Using VASP with PBE+D3(BJ), I calculated the minimum direct gap, interlayer binding energy and mean nearest-neighbour distance of 14 sheets that contain selenium, and these are the values.

| crystal | form | minimum direct gap (eV) | binding energy of the two layers (J/m²) | mean nearest-neighbour distance (Å) |
|---|---|---|---|---|
| Ga2SeS | parallel, Se over S | 1.91 | 0.196 | 2.4096 |
| WSe2 | parallel, Se over Se | 1.65 | 0.372 | 2.5378 |
| MoSe2 | parallel, Se over a hollow | 1.48 | 0.529 | 2.5294 |
| In2SeS | turned 180°, Se over S | 1.35 | 0.183 | 2.5980 |
| WSeS | turned 180°, S over a hollow | 1.19 | 0.502 | 2.4545 |
| PtSeS | turned 180°, Se over Se | 1.16 | 0.505 | 2.4426 |
| ZrSeS | parallel, S over Zr | 1.15 | 0.355 | 2.6013 |
| GaSbSe2S | turned 180°, Se over S | 1.14 | 0.228 | 2.6256 |
| Sc2Te2Se | turned 180°, Te over Se | 0.97 | 0.270 | 2.7748 |
| Ga2TeSe | parallel, Te over Ga | 0.91 | 0.298 | 2.5137 |
| WTeSe | parallel, Se over a hollow | 0.84 | 0.563 | 2.6067 |
| MoTeSe | turned 180°, Se over Te | 0.82 | 0.370 | 2.5987 |
| BiAsTeSe2 | parallel, Te over Se | 0.73 | 0.255 | 2.8320 |
| ScSbTe2Se | parallel, Se over Sc | 0.51 | 0.367 | 2.8465 |

The mean nearest-neighbour distance ranges from 2.4096 Å for Ga2SeS to 2.8465 Å for ScSbTe2Se. In general, where the minimum direct gap is larger, the mean nearest-neighbour distance tends to be smaller. An exception to this tendency: WSe2 has a minimum direct gap of 1.65 eV, above the 1.16 eV of PtSeS, but its mean nearest-neighbour distance (2.5378 Å) is larger than that of PtSeS (2.4426 Å).